## Minimum direct gap, ionisation energy and surface energy across films with (001) faces

The table lists minimum direct gap, ionisation energy and surface energy for 13 films with (001) faces. All values were calculated with PBEsol in the unnamed code.

<table>
<tr><th>crystal</th><th>crystal structure</th><th>film</th><th>minimum direct gap (eV)</th><th>ionisation energy (eV)</th><th>surface energy (J/m²)</th></tr>
<tr><td>NaMgF3(001)</td><td>Pnma</td><td>8.0 Å</td><td>5.81</td><td>8.0</td><td>0.668</td></tr>
<tr><td>BaMoO4(001)</td><td>I4_1/a</td><td>9.5 Å</td><td>3.94</td><td>7.0</td><td>0.381</td></tr>
<tr><td>GaCl2(001)</td><td>Pnna</td><td>9.5 Å</td><td>3.72</td><td>7.0</td><td>0.036</td></tr>
<tr><td>ZrHfO4(001)</td><td>P-42_1m</td><td>6.4 Å</td><td>4.06</td><td>6.4</td><td>1.560</td></tr>
<tr><td>TiO2(001)</td><td>P4_2/mnm</td><td>8.8 Å</td><td>2.53</td><td>6.4</td><td>1.229</td></tr>
<tr><td>WPbS4(001)</td><td>I4_1/a</td><td>11.6 Å</td><td>0.92</td><td>6.1</td><td>0.126</td></tr>
<tr><td>CaC2(001)</td><td>I4/mmm</td><td>12.7 Å</td><td>1.51</td><td>6.0</td><td>0.715</td></tr>
<tr><td>LaScO3(001)</td><td>Pnma</td><td>8.5 Å</td><td>3.60</td><td>5.7</td><td>1.229</td></tr>
<tr><td>RuP4(001)</td><td>P-1</td><td>18.6 Å</td><td>0.43</td><td>5.1</td><td>1.705</td></tr>
<tr><td>PbTe(001)</td><td>rock salt</td><td>16.1 Å</td><td>0.77</td><td>4.6</td><td>0.243</td></tr>
<tr><td>GaBiO3(001)</td><td>Pcca</td><td>9.9 Å</td><td>1.82</td><td>4.6</td><td>1.260</td></tr>
<tr><td>PbS(001)</td><td>rock salt</td><td>5.9 Å</td><td>1.54</td><td>4.4</td><td>0.175</td></tr>
<tr><td>BaO(001)</td><td>rock salt</td><td>11.0 Å</td><td>2.34</td><td>3.1</td><td>0.331</td></tr>
</table>

Sorting by ionisation energy roughly sorts by minimum direct gap too. The crystals with a higher ionisation energy mostly show a larger minimum direct gap. WPbS4(001) goes against this trend. Its ionisation energy is higher than that of BaO(001), 6.1 eV against 3.1 eV. Yet its minimum direct gap is smaller, 0.92 eV against 2.34 eV.